**Results: electron affinity, mean nearest-neighbour distance and ionisation energy of sheets that contain sulfur**

For 7 sheets that contain sulfur, the electron affinity, mean nearest-neighbour distance and ionisation energy were computed with rev-vdW-DF2 using VASP, and the results are collected in the following table.

| crystal | form | electron affinity (eV) | mean nearest-neighbour distance (Å) | ionisation energy (eV) |
|---|---|---|---|---|
| Ge4Se3S | single layer | 3.5 | 2.51 | 4.7 |
| GeSnS2 | 2 layers | 4.1 | 2.50 | 4.9 |
| GaS | 3 layers | 4.2 | 2.35 | 6.0 |
| Pt3Se4S2 | single layer | 4.6 | 2.45 | 5.9 |
| Hg4TeSO8 | single layer | 5.1 | 1.82 | 7.2 |
| PtS2 | 4 layers | 5.1 | 2.40 | 5.7 |
| TiS2 | 4 layers | 6.3 | 2.44 | 6.4 |

An inverse relation between ionisation energy and mean nearest-neighbour distance is observed: a higher ionisation energy mostly goes with a smaller mean nearest-neighbour distance. A counterexample is Pt3Se4S2, whose ionisation energy (5.9 eV) is higher than that of PtS2 (5.7 eV) but whose mean nearest-neighbour distance (2.45 Å) is larger than the value for PtS2 (2.40 Å).